## Films with (10-10) faces that contain tellurium: calculated band gap, electron affinity and ionisation energy

Calculations with PBE0@PBE in GPAW supplied the band gap, electron affinity and ionisation energy shown here for 6 films with (10-10) faces that contain tellurium. Geometries come from an earlier relaxation with PBE.

```
crystal          crystal structure                     film  band gap (eV)  electron affinity (eV)  ionisation energy (eV)
ZnTe(10-10)               wurtzite                    3.8 Å          3.664                    2.70                     6.4
MgTe(10-10)                 P6_3mc                   12.0 Å          3.383                    3.12                     6.5
CdTe(10-10)               wurtzite                    4.0 Å          3.090                    3.14                     6.2
Zn3TeSe2(10-10)                  –  10 Å, Te at the surface          2.647                    3.21                     5.9
Cd3Te2Se(10-10)                  –  12 Å, Se at the surface          2.399                    3.98                     6.4
Cd3Te2S(10-10)                   –   12 Å, S at the surface          2.313                    4.08                     6.4
```

Ranks in electron affinity and in band gap run in exact reverse for every entry. ZnTe(10-10) has the largest band gap in the table, at 3.664 eV, and Cd3Te2S(10-10) the smallest, at 2.313 eV. Splitting the table, the 3 crystals that contain cadmium average 2.601 eV in band gap, while the others average 3.231 eV.